Surface energy, electron affinity and band gap for films that contain bromine

The table lists 9 films that contain bromine. For each, it gives the surface energy, electron affinity and band gap. The values were calculated with PBEsol in VASP 6.6.1.

```
crystal         crystal structure    film  surface energy (J/m²)  electron affinity (eV)  band gap (eV)
CsBrF6(11-20)                 R-3   8.0 Å                   0.06                   4.439          3.921
Cs2BrClO6(010)                 Cm   9.6 Å                   0.15                   2.253          4.268
LiBr(10-10)              wurtzite  14.3 Å                   0.18                   2.258          4.819
MnSbS2Br(010)                C2/m   3.8 Å                   0.25                   4.321          1.065
Ag2BrCl(11-20)               R-3m   3.9 Å                   0.26                   4.364          1.651
CaBrCl(110)                  P2/m   7.1 Å                   0.27                   2.462          4.582
NaBr(110)               rock salt  12.5 Å                   0.29                   2.332          3.644
Ag5Br2Cl3(100)               Immm   7.8 Å                   0.35                   4.667          0.973
GaAgBrN(11-20)                R3m   5.0 Å                   0.64                   4.840          0.663
```

The largest electron affinity belonged to GaAgBrN(11-20). It came to 4.840 eV. The smallest belonged to Cs2BrClO6(010), at 2.253 eV. We saw a tendency in the table. Where the electron affinity was larger, the band gap was mostly smaller.

Compare CsBrF6(11-20) with MnSbS2Br(010). The electron affinity of CsBrF6(11-20) was 4.439 eV, that of MnSbS2Br(010) was 4.321 eV. The band gap came to 3.921 eV and 1.065 eV. So the band gap of CsBrF6(11-20) was larger, against the tendency. By electron affinity, CsBrF6(11-20) and Ag2BrCl(11-20) were almost twins, with 4.439 eV and 4.364 eV. By band gap they were not, with 3.921 eV and 1.651 eV. The 3 crystals that contain silver had a mean electron affinity of 4.624 eV. The others averaged 3.011 eV.